Computed mean nearest-neighbour distance and band gap across crystals of space group Fmm2

The table covers 9 crystals of space group Fmm2. Each row gives mean nearest-neighbour distance and band gap as calculated with r2SCAN, using GPAW.

| crystal | mean nearest-neighbour distance (Å) | band gap (eV) |
|---|---|---|
| Si2SnC | 2.00 | 0.0 |
| Li2ZnGeSe2S2 | 2.33 | 1.7 |
| Al3Cu2Ir | 2.42 | 0.0 |
| Cu3SbTe4 | 2.59 | 0.0 |
| NbAl5AgW2 | 2.63 | 0.0 |
| Cu2HgSnTe4 | 2.64 | 0.0 |
| Hg2Pb2Te3Se | 2.84 | 0.3 |
| Cs4Ge3S3 | 2.84 | 0.0 |
| Cs4Si3Se3 | 2.88 | 0.0 |

In this table, the mean nearest-neighbour distance does not follow the band gap in any clear way. The mean nearest-neighbour distance ranges from 2.00 Å for Si2SnC up to 2.88 Å for Cs4Si3Se3.